# A table of computed substitution energy and change in volume per atom for lutetium-doped crystals

The table lists 14 lutetium-doped crystals with their substitution energy and change in volume per atom. We calculated these values with HSE06, using the unnamed plane-wave code.

```
crystal     crystal structure                      defect  substitution energy (eV)  change in volume (%)
CaWO4                  I4_1/a  Lu-doped, cell of 24 atoms                     0.308                -3.057
Cu2ZnSnSe4                I-4  Lu-doped, cell of 32 atoms                    -2.163                 0.593
MoN                  P6_3/mmc  Lu-doped, cell of 32 atoms                    -1.956                 1.734
ScZrAgSe4                Imma  Lu-doped, cell of 28 atoms                    -0.236                 1.085
YB4                    P4/mbm  Lu-doped, cell of 40 atoms                     0.366                -0.361
ScB2                   P6/mmm  Lu-doped, cell of 54 atoms                     0.750                 0.713
Ru                        hcp  Lu-doped, cell of 36 atoms                     0.975                 1.857
SrSc2O4                  Cmcm  Lu-doped, cell of 42 atoms                     0.332                 1.118
ScZr3Co8                  R3m  Lu-doped, cell of 48 atoms                     0.460                 0.517
MoP                   WC type  Lu-doped, cell of 36 atoms                     0.273                 2.058
YC2                    I4/mmm  Lu-doped, cell of 24 atoms                     0.246                -0.875
Y2O3                     C2/m  Lu-doped, cell of 30 atoms                     0.171                -0.444
Pt                        fcc  Lu-doped, cell of 36 atoms                    -4.561                 1.122
BaTiO3                    R3m  Lu-doped, cell of 45 atoms                     0.274                -0.935
```

In this set, the substitution energy does not follow the change in volume per atom in any clear way.

Each defect is neutral. Its energy is computed for atoms exchanged with the pure elements.